## Crystals of space group P3m1: band gaps

This table holds band gaps for 6 crystals of space group P3m1. The values come from rSCAN calculations in GPAW 26.7.0. Crystal structures come from a prior relaxation with PBEsol. The column for mean atomic mass is derived from the formula alone.

| crystal | mean atomic mass (u) | band gap (eV) |
|---|---|---|
| AlGaSbP | 62.4 | 0.0 |
| GaAlAs2 | 61.6 | 1.2 |
| GaAlSb2 | 85.1 | 0.5 |
| GaAlP2 | 39.7 | 1.8 |
| TiNbCo8W2 | 81.7 | 0.0 |
| Cd2AsBr | 94.9 | 0.0 |

In the series GaAlP2 1.8 eV, GaAlAs2 1.2 eV, GaAlSb2 0.5 eV, one element moves down its group, and the band gap falls at each step. The mean atomic mass tends to be lower where the band gap is larger. GaAlSb2 runs against this: its band gap is larger than that of AlGaSbP (0.5 eV against 0.0 eV), but its mean atomic mass is higher (85.1 u against 62.4 u).